### Defect formation energy and maximum gap near the Fermi level for a set of hydrogen interstitials

This table summarizes calculated values of defect formation energy and maximum gap near the Fermi level for 16 hydrogen interstitials. Each value comes from PBE+D3(BJ), as implemented in GPAW 26.7.0.

```
crystal    crystal structure                                                                      defect  defect formation energy (eV)  max. gap near the Fermi level (eV)
Sn2SeS3                 P3m1                                            H interstitial, cell of 25 atoms                          0.54                               0.547
HfSnSe4                P-3m1                                            H interstitial, cell of 25 atoms                          0.63                               0.201
WMo3TeS7                P3m1                                            H interstitial, cell of 37 atoms                          0.70                               0.233
Hf3SnS8                P-3m1                                            H interstitial, cell of 37 atoms                          0.72                               0.683
HfS2                  P6_3mc                                            H interstitial, cell of 25 atoms                          0.74                               0.764
HfSeS                   P3m1                                            H interstitial, cell of 28 atoms                          0.81                               0.527
Mo2Se3S                 P3m1                                            H interstitial, cell of 25 atoms                          0.94                               0.415
MoSe2               P6_3/mmc                                            H interstitial, cell of 25 atoms                          0.99                               0.522
Mo2TeSe3                P3m1                                            H interstitial, cell of 25 atoms                          1.01                               0.365
W4Se7S                  P3m1                                            H interstitial, cell of 37 atoms                          1.16                               0.212
Ga4Te2SeS               P3m1                                            H interstitial, cell of 33 atoms                          1.20                               0.456
Mo4Se3S5                  Pm                                            H interstitial, cell of 25 atoms                          1.23                               0.436
ZrNCl                   R-3m                                            H interstitial, cell of 25 atoms                          1.32                               1.958
MoS2                P6_3/mmc  H interstitial, +2.4% biaxial strain in the (0001) plane, cell of 25 atoms                          1.45                               0.307
Ga4TeSe2S               P3m1                                            H interstitial, cell of 33 atoms                          1.71                               0.228
GaTeCl                  Pnnm                                            H interstitial, cell of 25 atoms                          1.76                               1.386
```

- Among these crystals, the H interstitial in ZrNCl has the largest maximum gap near the Fermi level, at 1.958 eV, while the H interstitial in HfSnSe4 has the smallest, at 0.201 eV.
- For these crystals, the maximum gap near the Fermi level and the defect formation energy appear to vary independently of one another.
- The 10 crystals that contain selenium have a mean maximum gap near the Fermi level of 0.391 eV, compared with 0.888 eV for the rest.

These energies describe neutral defects and are referred to the pure elements as the source and sink of atoms.